Calculated mean nearest-neighbour distance, bulk modulus and elastic constant C33 of crystals that contain mercury

For 15 crystals that contain mercury we list here the mean nearest-neighbour distance, bulk modulus and elastic constant C33, which were obtained from calculations with Stillinger-Weber, carried out in LAMMPS.

```
crystal	structure	mean nearest-neighbour distance (Å)	bulk modulus (GPa)	C33 (GPa)
Zn3CdHgS5	R3m	2.3815	83.6	129
Zn6CdHgS8	P3m1	2.3624	82.2	127
Zn5HgS6	P3m1	2.3496	77.9	120
ZnHg4S5	R3m	2.4716	76.8	120
Zn5HgTe3Se3	P3m1	2.5303	68.4	102
Zn3HgTe3S	P3m1	2.5522	63.5	98
Zn5HgSe6	P3m1	2.4645	61.8	96
Cd2HgSeS2	I-4m2	2.5501	60.6	95
Cd2HgSe3	P3m1	2.6217	52.9	94
Hg5Se4S	R3m	2.6017	54.6	86
Zn2CdHg3Se6	P3m1	2.5341	56.8	86
Cd2Hg2TeSe3	P3m1	2.6495	49.8	85
Hg2TeS	P3m1	2.6029	50.6	83
Zn5HgTe6	P3m1	2.6503	49.8	77
ZnHg7Te5Se3	R3m	2.6826	46.8	72
```

The elastic constant C33 broadly follows the bulk modulus, so that crystals whose bulk modulus is higher tend to have an elastic constant C33 that is higher too. Compare Zn2CdHg3Se6 and Cd2HgSe3. Although the bulk modulus of Zn2CdHg3Se6 is higher (56.8 GPa against 52.9 GPa), its elastic constant C33 (86 GPa) is lower than the 94 GPa of Cd2HgSe3. In the series Zn5HgS6 120 GPa, Zn5HgSe6 96 GPa, Zn5HgTe6 77 GPa, where only one element changes as one moves down a group of the periodic table, the elastic constant C33 falls at each step.